# Calculated electron affinity, minimum direct gap and ionisation energy of films with (11-20) faces

This table lists 10 films with (11-20) faces with their electron affinity, minimum direct gap and ionisation energy. All values were calculated with LDA in CP2K. Before these calculations, the crystal structures had been relaxed with PBE.

| crystal | crystal structure | film | electron affinity (eV) | minimum direct gap (eV) | ionisation energy (eV) |
|---|---|---|---|---|---|
| ZnCdSe2(11-20) | R3m | 12.6 Å | 4.6 | 1.16 | 5.77 |
| Zn3CdO4(11-20) | P3m1 | 8.4 Å | 5.4 | 0.89 | 6.26 |
| GaAlP2(11-20) | P3m1 | 11.7 Å | 4.3 | 1.71 | 5.71 |
| ScInCdO4(11-20) | R3m | 5.2 Å | 4.6 | 1.23 | 5.73 |
| SnPb4Se5(11-20) | R-3m | 8.7 Å | 4.0 | 0.89 | 4.87 |
| Al4GaAs5(11-20) | R3m | 4.1 Å | 3.8 | 2.03 | 5.63 |
| Tl3ICl2(11-20) | P-6m2 | 4.6 Å | 3.0 | 2.83 | 5.66 |
| MgZnSe2(11-20) | R3m | 16.6 Å | 4.3 | 1.70 | 5.98 |
| ZnS(11-20) | R3m | 3.8 Å | 3.3 | 2.95 | 6.26 |
| Cd4HgS5(11-20) | R3m | 8.4 Å | 4.8 | 1.29 | 6.04 |

On the whole, electron affinity and minimum direct gap move in opposite directions: where the electron affinity is larger, the minimum direct gap tends to be smaller. Not every pair follows this. Cd4HgS5(11-20) has a larger electron affinity than SnPb4Se5(11-20), 4.8 eV against 4.0 eV, yet its minimum direct gap is larger: 1.29 eV against 0.89 eV. Of all entries, Zn3CdO4(11-20) has the largest electron affinity (5.4 eV) and Tl3ICl2(11-20) the smallest (3.0 eV). A mean electron affinity of 4.8 eV is found for the 4 crystals that contain cadmium, and one of 3.8 eV for all others.